The table below lists the density of states near the Fermi level and work function of 14 films that contain cobalt, all calculated with vdW-DF-C09 in SIESTA. The crystal structures were relaxed beforehand with PBE, a different method from the one used for these values.

| crystal | crystal structure | film | DOS within 0.2 eV of the Fermi level (states/eV per atom) | work function (eV) |
|---|---|---|---|---|
| LaCoSi(100) | P4/nmm | 6.1 Å | 0.930 | 2.646 |
| SrCoAgAs2(100) | P4/nmm | 6.5 Å | 0.592 | 3.567 |
| Fe2Co2Ni(001) | C2/m | 16.4 Å | 1.074 | 3.960 |
| Al2CoCu(010) | Pmc2_1 | 5.1 Å | 0.753 | 4.440 |
| Co6Pd(100) | C2/m | 8.4 Å | 1.119 | 4.446 |
| CoRh(10-10) | R-3m | 6.1 Å | 1.757 | 4.588 |
| CoNiSi2(100) | Pmn2_1 | 9.5 Å | 0.431 | 4.599 |
| Co2Cu4Ag(100) | C2/m | 5.3 Å | 0.752 | 4.704 |
| Co5Ni2(0001) | – | 14 Å, Ni at the surface | 1.111 | 4.805 |
| CoNiAs2(11-20) | P-3m1 | 3.6 Å | 0.548 | 4.866 |
| Fe2Co5(0001) | – | 14 Å, Fe at the surface | 1.107 | 4.881 |
| Co2Ru(0001) | CdI2 type | 18.7 Å | 1.569 | 4.894 |
| Co5Ag2(0001) | – | 14 Å, Ag at the surface | 0.768 | 4.943 |
| CoReP(010) | Pnma | 7.6 Å | 0.937 | 5.056 |

In this set, the density of states near the Fermi level does not follow the work function in any obvious way. A similar work function does not guarantee a similar density of states near the Fermi level. CoNiAs2(11-20) and Fe2Co5(0001) are close in work function (4.866 eV and 4.881 eV) yet differ clearly in density of states near the Fermi level (0.548 states/eV per atom and 1.107 states/eV per atom). Split the table in two. The 3 crystals that contain silver average 0.704 states/eV per atom in density of states near the Fermi level, the others 1.031 states/eV per atom. CoRh(10-10) has the highest density of states near the Fermi level in the table, at 1.757 states/eV per atom, and CoNiSi2(100) the lowest, at 0.431 states/eV per atom.